### Computed density of states near the Fermi level, degree of spin polarisation near the Fermi level and net spin moment per atom of crystals of three elements

The density of states near the Fermi level, degree of spin polarisation near the Fermi level and net spin moment per atom of 9 crystals of three elements were determined by MS2 calculations in GPAW and are presented below. Structural relaxation preceded the present calculations and was carried out with PBEsol. Unlike the other columns, the mean atomic mass is determined by the formula alone and not by the calculations.

| crystal | DOS within 0.2 eV of the Fermi level (states/eV per atom) | degree of spin polarisation (%) | net moment per atom (μB) | mean atomic mass (u) |
|---|---|---|---|---|
| NbVO4 (P-4m2) | 0.08 | 70.84 | 0.33 | 35 |
| ZrCrN2 (P4/mmm) | 0.32 | 0.90 | 0.65 | 43 |
| SrRuO3 (cubic perovskite) | 0.24 | 73.24 | 0.40 | 47 |
| CoNiCu2 (Pmmm) | 0.64 | 51.67 | 0.62 | 61 |
| CaCo2As2 (I4/mmm) | 0.48 | 24.42 | 0.26 | 62 |
| HfVSe4 (Cmmm) | 0.36 | 67.60 | 0.19 | 91 |
| CeNiAs (P6_3/mmc) | 1.51 | 56.88 | 0.25 | 91 |
| CoCu2Pt (Pmmm) | 0.40 | 32.42 | 0.58 | 95 |
| CeIr3B2 (P6/mmm) | 0.67 | 46.78 | 0.09 | 123 |

The density of states near the Fermi level ranges from 0.08 states/eV per atom for NbVO4 to 1.51 states/eV per atom for CeNiAs. The mean atomic mass generally follows the density of states near the Fermi level, being higher in crystals whose density of states near the Fermi level is higher. A counterexample is given by CoNiCu2 and HfVSe4. With a density of states near the Fermi level of 0.64 states/eV per atom, CoNiCu2 exceeds HfVSe4 (0.36 states/eV per atom) in this respect, but its mean atomic mass, 61 u, is lower than the 91 u found for HfVSe4.